The density of states near the Fermi level and product of resistivity and mean free path of 7 crystals that contain silicon were calculated with PBEsol, using VASP 6.6.1, and are collected in the table.

| crystal | DOS within 0.2 eV of the Fermi level (states/eV per atom) | resistivity × mean free path (×10⁻¹⁶ Ω m²) |
|---|---|---|
| TaSiB2 (R-3m) | 0.50 | 7.26 |
| CaSi2 (fluorite) | 0.44 | 12.88 |
| Mo2Si3Ge (Amm2) | 0.10 | 53.36 |
| TaNbSi2 (Heusler) | 0.76 | 7.65 |
| VMoSiC (P3m1) | 0.75 | 11.55 |
| WSiGe (I4mm) | 0.16 | 43.05 |
| SrSi2 (I4_1/amd) | 0.27 | 24.82 |

With 0.76 states/eV per atom, TaNbSi2 shows the highest density of states near the Fermi level of the crystals listed, whereas Mo2Si3Ge shows the lowest density of states near the Fermi level, 0.10 states/eV per atom. For the majority of entries, a larger product of resistivity and mean free path is accompanied by a lower density of states near the Fermi level. TaNbSi2 and TaSiB2 run counter to this trend. The product of resistivity and mean free path is 7.65 ×10⁻¹⁶ Ω m² for TaNbSi2 and 7.26 ×10⁻¹⁶ Ω m² for TaSiB2, whereas the density of states near the Fermi level is 0.76 states/eV per atom and 0.50 states/eV per atom, so that the density of states near the Fermi level of TaNbSi2 is higher despite its larger product of resistivity and mean free path.